This table collects calculated values for 20 crystals of space group R3m that contain phosphorus. The properties shown are elastic constant C11 and formation energy, and every value comes from PET-OMat-S+D3(BJ) calculations in UPET 0.3.1.

```
crystal	C11 (GPa)	formation energy (eV/atom)
Ti2GaNi2P	264.88	-0.717
Ti2InNi2P	224.78	-0.537
Al2PN	194.83	-0.723
AlGa4P5	159.48	-0.441
Al2Ga2InP5	143.55	-0.410
AlGa4As3P2	137.77	-0.352
Al4GaAs4P	137.31	-0.414
InBSbP	130.07	0.120
Ga3In2P5	128.89	-0.284
Ga4In3P7	127.06	-0.278
InBAsP	119.89	0.136
AlIn3Sb3P	86.13	-0.063
BiPTe2Se	82.47	-0.056
Mg2PCl	81.35	-0.912
LuTlPI	70.77	-1.053
Mg2PBr	68.10	-0.801
Cd2PI	65.13	-0.265
Mg2PI	64.05	-0.680
Rb4CdAsP	25.16	-0.334
Cs4CdAsP	22.06	-0.358
```

The elastic constant C11 and the formation energy show no clear connection in these results.